Calculations with HSE06 in VASP gave the minimum direct gaps of 12 crystals of space group Imm2, which are listed in the table. The crystal structures had been relaxed with r2SCAN before these calculations. The mean atomic mass column followed directly from each formula and was not calculated.

```
crystal	minimum direct gap (eV)	mean atomic mass (u)
ZnCdHgTe3	1.1	126.86
LuYAl2O6	6.2	41.38
Li2GeSe3	1.6	53.90
Al5Sb2As3	1.4	60.32
In4Cu4Se7S	0.8	81.15
In5As4P	0.5	90.48
Al4AgAu3O8	1.8	58.42
SiSn	0.7	73.40
Ga3In2As5	0.8	81.34
Al2GaSb3	1.7	81.49
Ga2SeS2	1.9	56.51
Al2InSbAs2	1.2	73.40
```

The minimum direct gap was largest for LuYAl2O6, with 6.2 eV, and smallest for In5As4P, with 0.5 eV. Crystals with a larger minimum direct gap mostly had a lower mean atomic mass. Al2GaSb3 (minimum direct gap 1.7 eV, mean atomic mass 81.49 u) and SiSn (minimum direct gap 0.7 eV, mean atomic mass 73.40 u) did not fit: the crystal with the larger minimum direct gap had the higher mean atomic mass. Likewise, Al4AgAu3O8 showed the larger minimum direct gap (1.8 eV, compared with 1.6 eV for Li2GeSe3), while its mean atomic mass was higher (58.42 u, compared with 53.90 u). The 5 crystals that contain aluminium had a mean minimum direct gap of 2.5 eV. The others had a mean of 1.1 eV.

Whether every crystal listed here can be synthesised was not established by the calculations. Some are known only as hypothetical structures.